**Calculated minimum direct gap, ionisation energy and electron affinity of films that contain oxygen**

The table below lists the minimum direct gap, ionisation energy and electron affinity of 9 films that contain oxygen, as I calculated them with TPSS in VASP. The crystal structures come from an earlier relaxation with r2SCAN.

```
crystal	crystal structure	film	minimum direct gap (eV)	ionisation energy (eV)	electron affinity (eV)
LaLuO3(100)	P2_1/m	11.9 Å	3.538	5.2	1.7
Cs2O(11-20)	R-3m	6.2 Å	1.012	2.2	1.2
CuBiSeO(100)	P4/nmm	7.8 Å	0.582	4.2	3.6
ZnO(110)	zinc blende	9.7 Å	1.218	5.8	4.6
BeO(001)	P4_2/mnm	5.4 Å	5.580	7.1	1.5
NaSbO2(001)	C2/c	8.7 Å	2.169	4.6	2.6
RbO(100)	Immm	8.3 Å	1.042	1.9	0.8
TaNO(001)	P2_1/c	7.7 Å	2.131	6.8	4.8
CsRbO2(100)	Imm2	10.5 Å	1.039	1.9	0.9
```

Where the minimum direct gap is larger, the ionisation energy tends to be higher too. I note RbO(100) and CuBiSeO(100) as one departure from the rule. The minimum direct gap of RbO(100) (1.042 eV) is larger than that of CuBiSeO(100) (0.582 eV), and still its ionisation energy, 1.9 eV, is lower than 4.2 eV. I would point to NaSbO2(001) and TaNO(001), whose minimum direct gap is 2.169 eV and 2.131 eV, nearly the same, while the ionisation energy is 4.6 eV for NaSbO2(001) and 6.8 eV for TaNO(001). The minimum direct gap of BeO(001), 5.580 eV, is the largest in the table, and that of CuBiSeO(100), 0.582 eV, is the smallest.